# Results for lead-doped crystals that contain aluminium: change in volume per atom, substitution energy and distance to the site's neighbours

Here you'll find 12 lead-doped crystals that contain aluminium. For each, the change in volume per atom, substitution energy and distance to the site's neighbours were calculated with PET-OMat-S in UPET.

| crystal | crystal structure | defect | change in volume (%) | substitution energy (eV) | mean distance to neighbours (Å) |
|---|---|---|---|---|---|
| Al3Ga3PN5 | P3m1 | Pb-doped, cell of 36 atoms | 4.427 | 5.214 | 2.457 |
| Al3Ga2InAs6 | Pm | Pb-doped, cell of 24 atoms | 3.169 | 1.315 | 2.768 |
| AlAgTe2 | R3m | Pb-doped, cell of 28 atoms | 2.074 | -0.163 | 3.153 |
| Al2GaInP4 | R3m | Pb-doped, cell of 32 atoms | 2.225 | 2.151 | 2.639 |
| AlB2P3 | P3m1 | Pb-doped, cell of 24 atoms | 2.523 | 3.017 | 2.547 |
| Al3Ag | C2/m | Pb-doped, cell of 36 atoms | 2.777 | 1.075 | 3.031 |
| Al2In6AsN7 | Cm | Pb-doped, cell of 32 atoms | 1.561 | 1.894 | 2.328 |
| CsAl3 | I-4m2 | Pb-doped, cell of 24 atoms | 3.009 | -0.122 | 2.853 |
| Al2Pt | antifluorite | Pb-doped, cell of 24 atoms | 2.528 | 1.895 | 2.724 |
| AlInCu2O4 | C2/m | Pb-doped, cell of 32 atoms | 6.587 | 5.144 | 2.457 |
| Al6CoAg3 | P3m1 | Pb-doped, cell of 30 atoms | 3.068 | 1.254 | 2.591 |
| MgZnAl4S8 | F-43m | Pb-doped, cell of 28 atoms | 4.159 | 3.043 | 2.748 |

On the whole, a higher substitution energy goes along with a smaller distance to the site's neighbours in this table. Pb-doped MgZnAl4S8 and Pb-doped Al2In6AsN7 go against the trend. With 3.043 eV against 1.894 eV, Pb-doped MgZnAl4S8 has the higher substitution energy, yet its distance to the site's neighbours of 2.748 Å is larger than the 2.328 Å of Pb-doped Al2In6AsN7.

The same happens with Pb-doped Al2Pt and Pb-doped Al6CoAg3: Pb-doped Al2Pt has the higher substitution energy, 1.895 eV versus 1.254 eV, while its distance to the site's neighbours is larger, 2.724 Å versus 2.591 Å. The 3 crystals that contain silver have a mean substitution energy of 0.722 eV, the others one of 2.617 eV. Among these, Pb-doped Al3Ga3PN5 has the highest substitution energy (5.214 eV) and Pb-doped AlAgTe2 has the lowest substitution energy (-0.163 eV).

The defect energies are for neutral defects, with atoms taken from or given to the pure elements.